### Maximum zone-centre phonon frequency without LO shift and lattice thermal conductivity at 300 K computed for crystals of space group P-4m2

UPET 0.3.1 was used to calculate maximum zone-centre phonon frequency without LO shift and lattice thermal conductivity at 300 K at the PET-OMat-S level for 15 crystals of space group P-4m2, and the table reports the values obtained.

| crystal | max. phonon at Γ, no LO shift (cm⁻¹) | lattice thermal conductivity at 300 K (W/(m K)) |
|---|---|---|
| Cd2SeS | 235.74 | 11 |
| ZnCdSe2 | 185.08 | 7 |
| Cd2TeSe | 153.38 | 5 |
| ZnBeS2 | 551.15 | 24 |
| YGaN2 | 577.46 | 23 |
| ScAlGa2N4 | 729.75 | 60 |
| ScGa5N6 | 698.60 | 73 |
| ZnSnAs2 | 222.47 | 16 |
| ZnSnSb2 | 185.26 | 10 |
| ScInN2 | 567.02 | 56 |
| ScAl5N6 | 804.72 | 103 |
| Al3AsP2 | 461.28 | 40 |
| AlBP2 | 670.09 | 89 |
| GaInN2 | 588.98 | 88 |
| Al2CO | 785.76 | 46 |

On the whole, maximum zone-centre phonon frequency without LO shift follows lattice thermal conductivity at 300 K. Entries with a higher lattice thermal conductivity at 300 K mostly show a higher maximum zone-centre phonon frequency without LO shift. The tendency does not hold for GaInN2 compared with Al2CO. Although the lattice thermal conductivity at 300 K of GaInN2 is higher (88 W/(m K) against 46 W/(m K)), its maximum zone-centre phonon frequency without LO shift, 588.98 cm⁻¹, is lower than the 785.76 cm⁻¹ of Al2CO. Lattice thermal conductivity at 300 K ranges from 5 W/(m K) for Cd2TeSe to 103 W/(m K) for ScAl5N6.